## Work function and density of states near the Fermi level for films with (110) faces

For 11 films with (110) faces I ran LDA calculations in SIESTA. The table shows the resulting work function and density of states near the Fermi level. The crystal structures come from a prior PBE relaxation.

\begin{tabular}{lrrrr}
\hline
crystal & crystal structure & film & work function (eV) & DOS within 0.2 eV of the Fermi level (states/eV per atom) \\
\hline
ZrHfN2(110) & P4/mmm & 4.6 Å & 2.45 & 0.477 \\
TiN(110) & rock salt & 6.0 Å & 3.34 & 0.514 \\
HfTiCN(110) & P4/mmm & 6.8 Å & 3.35 & 0.293 \\
Ti2CN(110) & P4/mmm & 4.3 Å & 3.57 & 0.374 \\
InSn(110) & P4/mmm & 11.7 Å & 4.09 & 0.507 \\
NiCuAgSn(110) & F-43m & 4.4 Å & 4.42 & 0.599 \\
NbN(110) & zinc blende & 10.1 Å & 4.44 & 0.626 \\
MnCrTe2(110) & P4/mmm & 11.5 Å & 4.44 & 0.564 \\
AlRh(110) & CsCl type & 4.2 Å & 4.86 & 0.600 \\
CoPdSiGe(110) & P4mm & 4.6 Å & 5.00 & 0.861 \\
IrRu(110) & P4/mmm & 5.7 Å & 5.25 & 1.414 \\
\hline
\end{tabular}

The work function and the density of states near the Fermi level follow each other fairly well: a larger work function mostly means a higher density of states near the Fermi level, with some exceptions. It doesn't hold for every pair. For HfTiCN(110) I get a work function of 3.35 eV and a density of states near the Fermi level of 0.293 states/eV per atom, for ZrHfN2(110) a work function of 2.45 eV and a density of states near the Fermi level of 0.477 states/eV per atom, so HfTiCN(110) has the larger work function but its density of states near the Fermi level is lower. Of all the entries, IrRu(110) comes out with the highest density of states near the Fermi level (1.414 states/eV per atom), while the lowest density of states near the Fermi level belongs to HfTiCN(110) (0.293 states/eV per atom).